**Calculated volumes per atom of crystals of space group Imm2**

This table collects 9 crystals of space group Imm2 together with their volumes per atom. The values come from calculations with r2SCAN, run in the unnamed code. The mean atomic mass only depends on which atoms are in the formula, so it is not part of the calculated results.

| crystal | volume per atom (Å³) | mean atomic mass (u) |
|---|---|---|
| AlIn2Sb2As | 30.7 | 95.84 |
| In3SbAsP | 29.6 | 95.35 |
| Mg5TeSe3S | 26.9 | 51.81 |
| Al2In3As5 | 26.0 | 77.30 |
| Ge5C | 18.7 | 62.53 |
| Ti3Al3CoIr2Ru3 | 13.6 | 80.93 |
| Si7C3 | 13.5 | 23.26 |
| SiGeSnCO8 | 11.7 | 29.95 |
| NbVN2 | 9.8 | 42.97 |

There is a tendency here: a larger volume per atom usually goes along with a higher mean atomic mass. Mg5TeSe3S and Ti3Al3CoIr2Ru3 go against this. With 26.9 Å³, Mg5TeSe3S has the larger volume per atom (for Ti3Al3CoIr2Ru3 it is 13.6 Å³), but the mean atomic mass of Mg5TeSe3S, 51.81 u, is lower than that of Ti3Al3CoIr2Ru3, 80.93 u. We find the same kind of exception for Si7C3 and NbVN2. With 13.5 Å³, Si7C3 has the larger volume per atom, while NbVN2 has 9.8 Å³. The mean atomic mass of Si7C3, however, is lower: 23.26 u against 42.97 u for NbVN2. Of all the crystals in the table, AlIn2Sb2As has the largest volume per atom, 30.7 Å³, and NbVN2 has the smallest, 9.8 Å³.